Formation energy and volume per atom for a set of crystals of four elements

Here are calculated values for 18 crystals of four elements, covering formation energy and volume per atom, obtained with MACE-MPA-0 using MACE.

```
crystal	structure	formation energy (eV/atom)	volume per atom (Å³)
Hf2Ti2NbN5	Cm	-1.63	10.79
Si2GeSnO8	C2	-2.30	16.75
Sr2NbGaO6	P4/mmm	-2.77	13.01
Nb4CS2N	P-3m1	-0.91	13.55
GaCuBSe4	I-4	-0.27	21.04
Si4GeC3O16	C2	-2.04	11.86
SrLi2Ta2Te7	I4/mmm	-0.51	28.31
La2AlGa3Ni2	Cmmm	-0.64	20.05
Li2ScInS4	P222_1	-1.28	23.50
Sr7CaTi8O24	Pm-3m	-3.29	12.20
Al2GaBN4	Aem2	-0.99	9.55
Al2InCu3O6	C2/m	-1.86	11.55
NaAlSi2O6	C2/c	-2.90	10.48
YRe2SiC	Cmcm	-0.50	15.69
Al4BiSbAs2	R3m	-0.21	27.05
Ba3CaZn2N4	Amm2	-0.48	21.58
CuAuSn4Pb4	C2	0.00	27.35
BeGeAsP	R3m	-0.14	18.90
```

- As a rough rule in this table, the volume per atom is larger for crystals whose formation energy is higher, although not every pair follows it.
- One pair that goes against the trend is Al2GaBN4 and Sr2NbGaO6. The formation energy is −0.99 eV/atom for Al2GaBN4 and −2.77 eV/atom for Sr2NbGaO6, while the volume per atom is 9.55 Å³ and 13.01 Å³, so the volume per atom of Al2GaBN4 is smaller despite its higher formation energy.
- Splitting the table, the 6 crystals that contain oxygen come to a mean formation energy of −2.53 eV/atom, and the others to −0.63 eV/atom.